Distance to the site's neighbours, density of states near the Fermi level and change in volume per atom of point defects in crystals that contain tungsten

I calculated the distance to the site's neighbours, density of states near the Fermi level and change in volume per atom of 11 point defects in crystals that contain tungsten with PBE, using the unnamed plane-wave code, and collected the results in the following table.

| crystal | crystal structure | defect | mean distance to neighbours (Å) | DOS within 0.4 eV of the Fermi level (states/eV per atom) | change in volume (%) |
|---|---|---|---|---|---|
| WN | WC type | 12.5% Sb | 2.6227 | 0.2 | 11.360 |
| Ti3WC4 | R-3m | Hf-doped, cell of 32 atoms | 2.2324 | 0.3 | 1.507 |
| TiWSi2 | P-6m2 | Hf-doped, cell of 36 atoms | 2.6878 | 0.5 | 1.138 |
| WSiC2 | P6_3mc | Nb-doped, cell of 32 atoms | 2.1305 | 0.4 | 0.746 |
| W2Mo5 | C2/m | Ta-doped, cell of 28 atoms | 2.7668 | 0.6 | 0.444 |
| WGe2 | Immm | Ta-doped, +0.8% biaxial strain in the (100) plane, cell of 27 atoms | 2.7618 | 0.3 | 0.307 |
| TaW2 | Fmmm | 4.17% Nb, −1.2% biaxial strain in the (001) plane | 2.9680 | 0.5 | 0.270 |
| Ti3WSi8 | Amm2 | Al-doped, cell of 48 atoms | 2.6273 | 0.4 | 0.219 |
| HfWN2 | P-6m2 | O-doped, cell of 36 atoms | 2.2827 | 0.2 | 0.170 |
| WGe | P2_13 | 6.25% P | 2.8417 | 0.6 | -0.487 |
| W2B | I4/mcm | Fe-doped, −2% biaxial strain in the (001) plane, cell of 24 atoms | 2.7161 | 0.5 | -1.306 |

When the crystals were compared, those with a higher density of states near the Fermi level mostly also had a larger distance to the site's neighbours. An exception to this was Nb-doped WSiC2: its density of states near the Fermi level (0.4 states/eV per atom) was higher than that of WN with 12.5% Sb (0.2 states/eV per atom), but its distance to the site's neighbours (2.1305 Å) was smaller than that of WN with 12.5% Sb (2.6227 Å). The distance to the site's neighbours ranged from 2.1305 Å for Nb-doped WSiC2 to 2.9680 Å for TaW2 with 4.17% Nb.